Bulk moduli for a set of crystals that contain nitrogen

For 16 crystals that contain nitrogen, the table gives bulk moduli. The values come from LDA calculations that I run in the unnamed code. The mean atomic mass is not a calculated result. It follows from the formula alone.

```
crystal            bulk modulus (GPa)  mean atomic mass (u)
AlN (Fm-3m)                       277                 20.49
CrN (R-3m)                        297                 33.00
Ti2N (P4_2/mnm)                   233                 36.58
GaN (I4mm)                        202                 41.87
RuN (F-43m)                       308                 57.54
Nb4N3 (I4/mmm)                    318                 59.09
InN (zinc blende)                 146                 64.41
Nb2N (P-3m1)                      259                 66.61
TaCuN2 (R-3m)                     230                 68.13
WN2 (P-6m2)                       387                 70.62
OsN2 (Pnnm)                       409                 72.75
LaWN3 (P4mm)                      175                 72.95
TbN (rock salt)                   181                 86.47
TaN (P-6m2)                       381                 97.48
Ba3N (P6_3/mcm)                    13                106.50
Hf2N (P4_2/mnm)                   217                123.66
```

Ba3N has the lowest bulk modulus, 13 GPa, and OsN2 the highest, 409 GPa. Between the mean atomic mass and the bulk modulus, this table shows no clear relation. OsN2 has a bulk modulus of 409 GPa and LaWN3 one of 175 GPa, although their mean atomic mass is almost the same (72.75 u and 72.95 u).